**Densities of states near the Fermi level computed for crystals with the rock-salt structure**

The table below lists the densities of states near the Fermi level of 12 crystals with the rock-salt structure, calculated with LDA in Elk 10.4.9. The geometries used here come from an earlier relaxation with PBEsol. The mean atomic mass is not a result of the calculations. It follows directly from the chemical formula.

\begin{tabular}{lrr}
\hline
crystal & mean atomic mass (u) & DOS within 0.2 eV of the Fermi level (states/eV per atom) \\
\hline
VN & 32 & 0.8 \\
NbP & 62 & 0.7 \\
HfSi & 103 & 0.3 \\
CdSe & 96 & 0.3 \\
YP & 60 & 0.1 \\
HfC & 95 & 0.1 \\
CdTe & 120 & 0.5 \\
TaN & 97 & 0.4 \\
TiC & 30 & 0.2 \\
VO & 33 & 1.1 \\
NbC & 52 & 0.4 \\
InBi & 162 & 0.6 \\
\hline
\end{tabular}

Of the crystals in the table, 3 contain carbon. Their mean density of states near the Fermi level is 0.2 states/eV per atom, against 0.5 states/eV per atom for the others. No clear trend connects the mean atomic mass with the density of states near the Fermi level for these crystals.